# Crystals that contain lead: calculated density and volume per atom

We report the density and volume per atom of 8 crystals that contain lead. All values were obtained from PBE calculations performed with CP2K.

<table>
<tr><th>crystal</th><th>structure</th><th>density (g/cm³)</th><th>volume per atom (Å³)</th></tr>
<tr><td>ScTaGe3Pb</td><td>C2</td><td>9.21</td><td>19.6</td></tr>
<tr><td>LuPb2AsS6</td><td>P4/mmm</td><td>5.62</td><td>25.3</td></tr>
<tr><td>LaSnPb2</td><td>P4/mmm</td><td>9.19</td><td>30.4</td></tr>
<tr><td>Si5Ge2Pb5</td><td>Pmm2</td><td>6.25</td><td>29.3</td></tr>
<tr><td>SiGe2PbSe5</td><td>Cm</td><td>5.41</td><td>26.5</td></tr>
<tr><td>RbPbBr3</td><td>cubic perovskite</td><td>4.11</td><td>43.0</td></tr>
<tr><td>SnPb4Te5</td><td>I4/mmm</td><td>7.51</td><td>35.0</td></tr>
<tr><td>PbSnS2</td><td>Pmm2</td><td>6.10</td><td>26.5</td></tr>
</table>

For the crystals listed, the density shows no evident dependence on the volume per atom. The density equals the mean atomic mass divided by the volume per atom. With the mass in u and the volume in Å³, multiplication by 1.6605 gives the density in g/cm³. Of all entries, ScTaGe3Pb shows the highest density, 9.21 g/cm³, whereas the density of RbPbBr3, 4.11 g/cm³, is the lowest.